Table of shear modulus and mean nearest-neighbour distance for crystals of space group R-3 that contain oxygen

I calculated the shear modulus and mean nearest-neighbour distance of 10 crystals of space group R-3 that contain oxygen with SevenNet-0+D3(BJ), using SevenNet, and collect the results in the table below.

| crystal | shear modulus (GPa) | mean nearest-neighbour distance (Å) |
|---|---|---|
| Na2Sr6BiSbO12 | 48.90 | 2.218 |
| LiBiO3 | 24.18 | 2.107 |
| KTaO3 | 31.00 | 2.081 |
| Sc4Zr2TiO12 | 83.15 | 2.051 |
| La2LuAlO6 | 56.07 | 2.046 |
| ScGaIn2O6 | 61.40 | 2.042 |
| La2AlGaO6 | 55.95 | 2.022 |
| GaInO3 | 63.62 | 1.997 |
| Lu4Ti3O12 | 86.07 | 1.995 |
| LiTa2CuO6 | 71.88 | 1.995 |

As a rule, though not without exception, a crystal with a higher shear modulus has a smaller mean nearest-neighbour distance here. The trend breaks down for Sc4Zr2TiO12 relative to La2AlGaO6. Its shear modulus is higher, at 83.15 GPa against 55.95 GPa, but its mean nearest-neighbour distance is larger, at 2.051 Å against 2.022 Å. The shear modulus ranges from 24.18 GPa for LiBiO3 to 86.07 GPa for Lu4Ti3O12.